We calculate the elastic constant C13, static permittivity, elastic constant C33 and transverse speed of sound of 7 crystals that contain niobium with PBEsol, using VASP, and collect the results in the table below.

<table>
<tr><th>crystal</th><th>C13 (GPa)</th><th>static relative permittivity</th><th>C33 (GPa)</th><th>transverse speed of sound (km/s)</th></tr>
<tr><td>NbAg3Te3Se (R3m)</td><td>18.5</td><td>8.1</td><td>39.7</td><td>1.43</td></tr>
<tr><td>Cs3NbO8 (I-42m)</td><td>15.8</td><td>9.6</td><td>42.0</td><td>1.60</td></tr>
<tr><td>KNbS3 (R3m)</td><td>37.4</td><td>37.8</td><td>78.4</td><td>2.38</td></tr>
<tr><td>Li3NbO8 (I-42m)</td><td>24.8</td><td>11.7</td><td>70.8</td><td>3.04</td></tr>
<tr><td>NaNbS2 (P6_3/mmc)</td><td>39.5</td><td>13.2</td><td>143.8</td><td>3.52</td></tr>
<tr><td>LuNbSi2O8 (I-4m2)</td><td>139.9</td><td>13.7</td><td>482.0</td><td>4.21</td></tr>
<tr><td>NbNO5 (P4/nmm)</td><td>78.5</td><td>38.2</td><td>186.0</td><td>4.23</td></tr>
</table>

NbNO5 has the highest static permittivity in the table (38.2), and NbAg3Te3Se has the lowest static permittivity (8.1). Crystals with a higher elastic constant C33 mostly have a higher static permittivity as well. A case that does not fit is the comparison of NaNbS2 (elastic constant C33 143.8 GPa, static permittivity 13.2) with KNbS3 (elastic constant C33 78.4 GPa, static permittivity 37.8), where the higher elastic constant C33 is accompanied by a lower static permittivity.